Density and volume per atom computed for a set of crystals of two elements

The table lists density and volume per atom for 16 crystals of two elements, calculated with WC in GPAW.

\begin{tabular}{lrrr}
\hline
crystal & structure & density (g/cm³) & volume per atom (Å³) \\
\hline
PdTe2 & CdI2 type & 8.38 & 23.9 \\
Sn3N4 & Fd-3m & 7.44 & 13.1 \\
AlAu & P4/nmm & 11.10 & 16.8 \\
AgRu & P4/mmm & 11.50 & 15.1 \\
CoW & CsCl type & 15.34 & 13.1 \\
LuH2 & fluorite & 9.65 & 10.1 \\
ZrAs & P6\_3/mmc & 6.92 & 19.9 \\
Mg3Au & P6\_3/mmc & 5.94 & 18.8 \\
Al2Ru & I4/mmm & 6.22 & 13.8 \\
MnS & Cmc2\_1 & 3.72 & 19.4 \\
NaBi2 & cubic Laves & 7.25 & 33.7 \\
LuMg & CsCl type & 6.66 & 24.8 \\
YSn3 & Cu3Au type & 7.36 & 25.1 \\
YN & rock salt & 5.98 & 14.3 \\
BeTe & NiAs type & 6.02 & 18.8 \\
Si3N4 & I-43d & 3.44 & 9.7 \\
\hline
\end{tabular}

Sorting the crystals by volume per atom does not bring any clear order into their densities. To obtain the density in g/cm³, the mean atomic mass in u is divided by the volume per atom in Å³, and the result is multiplied by 1.6605. The 3 crystals that contain nitrogen have a mean volume per atom of 12.4 Å³, compared with 19.5 Å³ for the others.